Computed maximum atomic spin moment and maximum gap near the Fermi level for point defects in crystals that contain yttrium

Here we look at 6 point defects in crystals that contain yttrium. For each one, the maximum atomic spin moment and maximum gap near the Fermi level were computed with PBE, using VASP 6.6.1, and the results are collected in the table. Before these calculations, the crystal structures had been relaxed with a different method, r2SCAN.

| crystal | crystal structure | defect | max. spin moment of an atom (μB) | max. gap near the Fermi level (eV) |
|---|---|---|---|---|
| YAlO3 | R32 | Mg-doped, cell of 40 atoms | 0.081 | 4.163 |
| LaY3O6 | P3m1 | Ca-doped, cell of 40 atoms | 0.173 | 4.103 |
| La5YO9 | Cm | La vacancy (site 1 of 5), cell of 44 atoms | 0.461 | 3.841 |
| YNbO4 | P2/c | Ti-doped, cell of 24 atoms | 0.786 | 2.930 |
| LaYNb2O8 | C2 | Nb vacancy (site 2 of 2), cell of 23 atoms | 0.345 | 2.490 |
| LuYTa2O8 | C2 | middle pair of N dopants, cell of 24 atoms | 1.013 | 2.348 |

Scanning the maximum atomic spin moment column, you will find the largest value for LuYTa2O8 (middle pair of N dopants), at 1.013 μB, and the smallest for Mg-doped YAlO3, at 0.081 μB. Sort the rows by maximum atomic spin moment and the maximum gap near the Fermi level mostly drops as you go, so a larger maximum atomic spin moment usually means a smaller maximum gap near the Fermi level.

Not every pair follows this rule. The La vacancy in La5YO9 has a larger maximum atomic spin moment than the Nb vacancy in LaYNb2O8 (0.461 μB against 0.345 μB), yet its maximum gap near the Fermi level is larger: 3.841 eV against 2.490 eV. If we take only the crystals that contain lanthanum, there are 3 of them, and their mean maximum atomic spin moment is 0.326 μB. The remaining ones come to 0.627 μB.